This table lists ionisation energy, band gap and electron affinity for 10 films that contain indium. All values were calculated with LDA in VASP. The structures used here come from an earlier relaxation with PBEsol.

\begin{tabular}{lrrrrr}
\hline
crystal & crystal structure & film & ionisation energy (eV) & band gap (eV) & electron affinity (eV) \\
\hline
InAs(110) & – & 13 Å, As at the surface & 5.0 & 0.48 & 4.56 \\
AgInTe2(11-20) & P3m1 & 9.1 Å & 5.3 & 0.83 & 4.52 \\
AlInCu2O4(11-20) & P-3m1 & 7.7 Å & 4.9 & 0.41 & 4.50 \\
AlGa2In2P5(11-20) & R3m & 7.9 Å & 5.6 & 1.21 & 4.35 \\
In2TeC(11-20) & R3m & 3.9 Å & 5.2 & 1.04 & 4.20 \\
Al2In3As5(100) & Imm2 & 4.2 Å & 5.5 & 1.56 & 3.97 \\
AlGaInAs3(11-20) & P3m1 & 4.1 Å & 5.5 & 1.59 & 3.92 \\
Sc2InCu3O6(11-20) & – & 10 Å, In at the surface & 4.9 & 0.99 & 3.92 \\
ScAl2InN4(11-20) & P3m1 & 8.3 Å & 5.1 & 1.40 & 3.68 \\
YSc3InN5(110) & I4mm & 4.6 Å & 3.6 & 0.79 & 2.79 \\
\hline
\end{tabular}

Crystals with a larger band gap mostly have a higher ionisation energy as well. ScAl2InN4(11-20) and AgInTe2(11-20) run against this tendency. The band gap of ScAl2InN4(11-20) is larger, at 1.40 eV against 0.83 eV. Yet its ionisation energy is lower, at 5.1 eV against 5.3 eV. The 5 crystals that contain aluminium have a mean band gap of 1.23 eV. The others have a mean of 0.83 eV.